**Values of effective hole mass, density and effective electron mass in crystals that contain tin**

The effective hole mass, density and effective electron mass in this table rest on calculations with PBEsol in VASP 6.6.1 and cover 10 crystals that contain tin.

```
crystal	hole mass (mₑ)	density (g/cm³)	electron mass (mₑ)
HfSiGeSnO8 (Cmmm)	1.52	6.973	0.3
HfSi2SnO8 (I-4m2)	2.23	6.213	0.4
Si8GeSnC10 (Pm)	0.60	4.040	0.3
HfSnSe2S2 (C2)	0.80	4.938	0.6
MgZnSnSe4 (I-4)	0.39	4.702	0.2
PtSnS4 (P-4m2)	0.93	5.654	0.6
SnPbBiSbCl2O4 (Amm2)	1.90	7.134	0.4
Zn4Sn4SbP7 (P1)	0.11	4.794	0.1
Ba3SrSn4O8 (P1)	0.84	6.062	0.7
ZrHf6SnO16 (Amm2)	1.40	9.718	1.0
```

No crystal here exceeds ZrHf6SnO16 in density (9.718 g/cm³), and none falls below Si8GeSnC10 (4.040 g/cm³). The density and the effective hole mass mostly rise together: a higher density usually comes with a larger effective hole mass. ZrHf6SnO16 runs against this trend. Its density is higher than that of HfSi2SnO8 (9.718 g/cm³ against 6.213 g/cm³), yet its effective hole mass is smaller (1.40 mₑ against 2.23 mₑ). Averaged over the 5 crystals that contain oxygen, the density is 7.220 g/cm³. The remaining crystals average 4.826 g/cm³.